The distance to the site's neighbours, density of states near the Fermi level and change in volume per atom of 8 point defects in crystals that contain tungsten were obtained from PBE calculations run in VASP, and the results are tabulated here.

| crystal | crystal structure | defect | mean distance to neighbours (Å) | DOS within 0.4 eV of the Fermi level (states/eV per atom) | change in volume (%) |
|---|---|---|---|---|---|
| NbWMoC3 | P3m1 | N-doped, cell of 24 atoms | 2.2290 | 0.333 | -0.46 |
| W3Mo2Si6Ge4 | I4mm | 12.5% As | 2.7419 | 0.225 | 0.31 |
| TaWN2 | P-6m2 | 12.5% O | 2.2973 | 0.425 | 1.46 |
| WC | WC type | 5.56% Mo | 2.2109 | 0.159 | -0.06 |
| Al5CuWMo | P4/mmm | Hf-doped, cell of 32 atoms | 2.8550 | 0.263 | 1.88 |
| TaCo6W | P-6m2 | 8.33% Ni | 2.5541 | 0.841 | 0.34 |
| ZrWS4 | Pc | 6.25% Sb | 3.0454 | 0.458 | 2.65 |
| Ta2W3N5 | P-6m2 | 20% C | 2.2223 | 0.400 | 1.18 |

No crystal in the table had a change in volume per atom above that of ZrWS4 with 6.25% Sb, which was 2.65 %, or below that of N-doped NbWMoC3, which was -0.46 %. The change in volume per atom tended to follow the distance to the site's neighbours. Crystals whose distance to the site's neighbours was larger generally showed a larger change in volume per atom.

W3Mo2Si6Ge4 with 12.5% As and TaWN2 with 12.5% O went against this. With a distance to the site's neighbours of 2.7419 Å, W3Mo2Si6Ge4 with 12.5% As exceeded TaWN2 with 12.5% O, at 2.2973 Å, yet the change in volume per atom of W3Mo2Si6Ge4 with 12.5% As was 0.31 % and thus smaller than the 1.46 % of TaWN2 with 12.5% O. A pair with nearly equal distance to the site's neighbours was N-doped NbWMoC3, at 2.2290 Å, and Ta2W3N5 with 20% C, at 2.2223 Å. The change in volume per atom was -0.46 % for the first and 1.18 % for the second.